Calculations with PET-OMat-S in UPET 0.3.1 were carried out for 11 crystals of space group I-4, and the resulting minimum optical phonon frequency and Poisson's ratio are collected below. The column of mean atomic mass is derived from the chemical formula alone.

```
crystal     min. optical phonon at Γ (cm⁻¹)  mean atomic mass (u)  Poisson's ratio
Al4SeC2S                                162                    30             0.24
Li4VO4                                  188                    16             0.34
SiC5N8                                  276                    14             0.23
BeAg2SnS4                                38                    59             0.34
Zr5SiN8                                  79                    43             0.37
ZnBeGe2N4                               191                    34             0.23
Cd2GePbAs4                               36                   101             0.31
LiIn2AgS4                                51                    59             0.33
Be2GeSnAs4                               86                    64             0.22
HfGe5Pb4                                 29                   137             0.37
GeSn5N8                                  79                    56             0.29
```

The mean atomic mass and the minimum optical phonon frequency tend to move in opposite directions, a higher mean atomic mass usually being accompanied by a lower minimum optical phonon frequency. The tendency does not hold for Be2GeSnAs4 compared with BeAg2SnS4. With mean atomic mass values of 64 u and 59 u, their minimum optical phonon frequencies are 86 cm⁻¹ and 38 cm⁻¹, so the minimum optical phonon frequency of Be2GeSnAs4 is higher. The 4 crystals that contain nitrogen have a mean minimum optical phonon frequency of 156 cm⁻¹, the others one of 84 cm⁻¹.